### C/a ratio and shortest interatomic distance of crystals that contain tungsten

Calculations with PBEsol in the unnamed plane-wave code provided the c/a ratio and shortest interatomic distance of the 11 crystals that contain tungsten in the table. Unlike the other columns, the mean atomic mass was derived from the formula.

| crystal | structure | mean atomic mass (u) | c/a | shortest distance (Å) |
|---|---|---|---|---|
| WSe2 | rutile | 114 | 0.538 | 2.476 |
| WO2 | rutile | 72 | 0.539 | 1.964 |
| Co3W | P6_3/mmc | 90 | 0.802 | 2.448 |
| WN | P-6m2 | 99 | 1.011 | 2.181 |
| LaWN3 | P4mm | 73 | 1.051 | 1.830 |
| W2C | P-3m1 | 127 | 1.537 | 2.101 |
| LaWN3 | R-3c | 73 | 2.417 | 2.003 |
| WSi2 | I4/mmm | 80 | 2.440 | 2.587 |
| WS2 | P6_3/mmc | 83 | 3.780 | 2.389 |
| WSe2 | P6_3/mmc | 114 | 3.842 | 2.511 |
| WB2 | P6_3/mmc | 68 | 4.637 | 1.734 |

The largest c/a ratio in the table is found for WB2, with 4.637. The smallest c/a ratio is that of WSe2 (rutile), with 0.538. Sorting the crystals by c/a ratio does not produce any clear ordering in mean atomic mass. The c/a ratio is almost equal for WS2 and WSe2 (P6_3/mmc), at 3.780 and 3.842. The mean atomic mass, in contrast, is 83 u for WS2 and 114 u for WSe2 (P6_3/mmc).